## Films that contain bismuth: surface energy and mean nearest-neighbour distance

For this report I calculated the surface energy and mean nearest-neighbour distance of 7 films that contain bismuth, using MACE-MPA-0 in MACE, and the results are gathered in the table below.

| crystal | crystal structure | film | surface energy (J/m²) | mean nearest-neighbour distance (Å) |
|---|---|---|---|---|
| BiSeI(010) | Pnma | 4.2 Å | 0.18 | 2.7866 |
| Ga2BiP(11-20) | R3m | 6.3 Å | 0.35 | 2.4774 |
| In5Bi2P3(100) | I-4m2 | 6.6 Å | 0.37 | 2.6347 |
| SrCa2BiP(110) | P4/mmm | 9.2 Å | 0.42 | 2.9071 |
| LuBi(001) | rock salt | 15.3 Å | 0.44 | 3.0577 |
| Ba2BiSb2(001) | Immm | 5.0 Å | 0.54 | 3.3313 |
| YRuBi(110) | half-Heusler | 7.1 Å | 0.78 | 2.7971 |

YRuBi(110) comes out with the highest surface energy in the table, 0.78 J/m², whilst BiSeI(010) has the lowest surface energy, 0.18 J/m². On the whole, crystals with a higher surface energy also have a larger mean nearest-neighbour distance, although the pattern is not perfect. YRuBi(110) and LuBi(001) are a case where the tendency fails, since YRuBi(110) has the higher surface energy (0.78 J/m² compared with 0.44 J/m²) but a mean nearest-neighbour distance that is smaller (2.7971 Å compared with 3.0577 Å).